For 12 crystals of space group P2_1/c, volume per atom and maximum zone-centre phonon frequency without LO shift were calculated with r2SCAN+D3(BJ) in the unnamed plane-wave code and are tabulated below.

```
crystal    volume per atom (Å³)  max. phonon at Γ, no LO shift (cm⁻¹)
H9C14NO                   9.195                                3551.4
H10C14SNO                 9.788                                3230.9
H3C3S                    10.017                                3115.8
C5F4                     12.009                                1686.1
H3SeC4                   12.046                                3237.4
TeH3C4                   13.422                                3217.6
H2C3S2                   13.553                                3225.0
HC5SIO                   16.213                                3200.4
C5Cl4                    18.068                                1541.8
C5Br4                    21.356                                1529.2
AsCl5                    29.061                                 418.5
NbCl5                    29.130                                 446.1
```

- Broadly, a crystal with a higher maximum zone-centre phonon frequency without LO shift has a smaller volume per atom.
- This does not hold for H2C3S2 and H3C3S. Although H2C3S2 has the higher maximum zone-centre phonon frequency without LO shift (3225.0 cm⁻¹ against 3115.8 cm⁻¹), its volume per atom of 13.553 Å³ is larger than the 10.017 Å³ of H3C3S.
- The series C5F4 1686.1 cm⁻¹, C5Cl4 1541.8 cm⁻¹, C5Br4 1529.2 cm⁻¹ shows a maximum zone-centre phonon frequency without LO shift that falls at every step down the group.

Some of these crystals exist only on paper, and calculations of this kind do not show which can be made.